## Work function, density of states near the Fermi level and mean nearest-neighbour distance for films with (100) faces

Calculations with r2SCAN in the unnamed plane-wave code gave the work function, density of states near the Fermi level and mean nearest-neighbour distance shown here. The set covers 13 films with (100) faces.

```
crystal,crystal structure,film,work function (eV),DOS within 0.2 eV of the Fermi level (states/eV per atom),mean nearest-neighbour distance (Å)
MnGa2Ni4W(100),–,"8 Å, W at the surface",4.78,0.8,2.477
VCoB2(100),I-4m2,7.4 Å,4.58,0.6,1.937
ThBiSe(100),P4/nmm,10.8 Å,3.85,0.5,3.043
CoCuGe2(100),Pmn2_1,7.0 Å,4.62,0.6,2.317
Ta8Pt(100),I4/mmm,4.8 Å,3.69,1.0,2.711
VAl3(100),I4/mmm,5.7 Å,4.46,0.6,2.646
VO2(100),Pnma,4.6 Å,5.80,0.3,1.783
ThCu2Si2(100),I4/mmm,8.2 Å,4.06,0.4,2.492
Zr3Co2PtB3C3(100),–,"10 Å, Pt at the surface",4.55,0.3,1.820
Ag8Au(100),I4/mmm,17.2 Å,4.15,0.3,2.856
Ru2Si(100),Pnma,10.5 Å,4.41,0.8,2.440
BaPt4Si4(100),I4/m,8.4 Å,4.16,0.3,2.460
Al3NiRu(100),I4mm,7.6 Å,4.05,0.4,2.459
```

The mean nearest-neighbour distance is largest for ThBiSe(100) and smallest for VO2(100). The two values are 3.043 Å and 1.783 Å. In most cases, where the work function is larger, the mean nearest-neighbour distance is smaller. VAl3(100) goes against this. Its work function is larger than that of Al3NiRu(100) (4.46 eV against 4.05 eV). Yet its mean nearest-neighbour distance is larger (2.646 Å against 2.459 Å). One more exception concerns MnGa2Ni4W(100) and Zr3Co2PtB3C3(100). The work function is 4.78 eV for MnGa2Ni4W(100) and 4.55 eV for Zr3Co2PtB3C3(100), so it is larger for MnGa2Ni4W(100). The mean nearest-neighbour distance is 2.477 Å for MnGa2Ni4W(100) and 1.820 Å for Zr3Co2PtB3C3(100). So MnGa2Ni4W(100) has the larger mean nearest-neighbour distance here as well.